# Results for crystals of space group P6_3/mmc that contain nickel: lattice parameter a, density of states near the Fermi level and density

The values in this table were calculated, not taken from elsewhere: lattice parameter a, density of states near the Fermi level and density for 6 crystals of space group P6_3/mmc that contain nickel, from LDA runs in VASP 6.6.1. The mean atomic mass was derived from the formula rather than from the runs.

| crystal | a (Å) | DOS within 0.2 eV of the Fermi level (states/eV per atom) | mean atomic mass (u) | density (g/cm³) |
|---|---|---|---|---|
| NiMoP2 | 3.2999 | 0.287 | 54.15 | 6.95 |
| Ni2Si | 3.8410 | 0.534 | 48.49 | 7.76 |
| ZrAlNi2 | 4.0323 | 0.700 | 58.90 | 7.04 |
| ZrNi2Sb | 4.1523 | 0.718 | 82.59 | 9.04 |
| ZrNi2Sn | 4.1959 | 0.683 | 81.83 | 8.96 |
| ZrInNi2 | 4.2336 | 0.658 | 80.86 | 8.84 |

There was a general tendency for a larger lattice parameter a to go with a higher density. One exception was ZrInNi2: its lattice parameter a was larger than that of ZrNi2Sb (4.2336 Å against 4.1523 Å), yet its density was lower (8.84 g/cm³ against 9.04 g/cm³). The smallest lattice parameter a belonged to NiMoP2 (3.2999 Å) and the largest lattice parameter a to ZrInNi2 (4.2336 Å).